Calculated substitution energy and distance to the site's neighbours of tin-doped crystals

The table lists substitution energy and distance to the site's neighbours for 18 tin-doped crystals, calculated with PET-OMat-S in UPET.

| crystal | crystal structure | defect | substitution energy (eV) | mean distance to neighbours (Å) |
|---|---|---|---|---|
| ZrTiN2 | R-3m | Sn-doped, cell of 28 atoms | 6.03 | 2.202 |
| Al5InN6 | Cm | Sn-doped, cell of 36 atoms | 3.87 | 2.084 |
| B3AsP2 | Imm2 | Sn-doped, cell of 30 atoms | 2.24 | 2.216 |
| LaAsO4 | I4_1/a | Sn-doped, cell of 24 atoms | 1.68 | 1.982 |
| NiSi | P2_13 | Sn-doped, cell of 32 atoms | 1.45 | 2.584 |
| Al5Mo | P6_322 | Sn-doped, cell of 36 atoms | 1.19 | 2.857 |
| W4Si5Ge3 | Amm2 | Sn-doped, cell of 24 atoms | 1.14 | 2.773 |
| NbAl10Mo | R-3 | Sn-doped, cell of 48 atoms | 1.02 | 2.903 |
| Ag3AsO4 | P-43n | Sn-doped, cell of 32 atoms | 0.89 | 1.993 |
| In2SbAs | P-4m2 | Sn-doped, cell of 32 atoms | 0.85 | 2.830 |
| InBiS3 | – | Sn-doped, sheet, cell of 35 atoms | 0.56 | 2.669 |
| Al4Ag | P-6m2 | Sn-doped, cell of 40 atoms | 0.54 | 2.966 |
| In3SbP2 | P3m1 | Sn-doped, cell of 24 atoms | 0.50 | 2.810 |
| ZnSb | Pbca | Sn-doped, cell of 32 atoms | 0.45 | 2.772 |
| Ca2In2O5 | Ima2 | Sn-doped, cell of 36 atoms | 0.38 | 2.027 |
| PtN2 | Pa-3 | Sn-doped, cell of 24 atoms | 0.36 | 2.174 |
| LaBiO3 | R3c | Sn-doped, cell of 30 atoms | 0.09 | 2.160 |
| Mg6GaSb | Pmm2 | Sn-doped, cell of 32 atoms | −0.06 | 3.163 |

Within this set, substitution energy does not follow distance to the site's neighbours in any clear way. Mean substitution energy: 3.42 eV for the 3 crystals that contain nitrogen, 0.86 eV for the remaining ones.

Of all entries, Sn-doped ZrTiN2 shows the highest substitution energy (6.03 eV) and Sn-doped Mg6GaSb the lowest (−0.06 eV). The distance to the site's neighbours of Sn-doped ZrTiN2 (2.202 Å) is close to that of Sn-doped LaBiO3 (2.160 Å), while their substitution energies are 6.03 eV and 0.09 eV.

All defects considered are neutral. Their energies are given for atoms exchanged with the pure elements.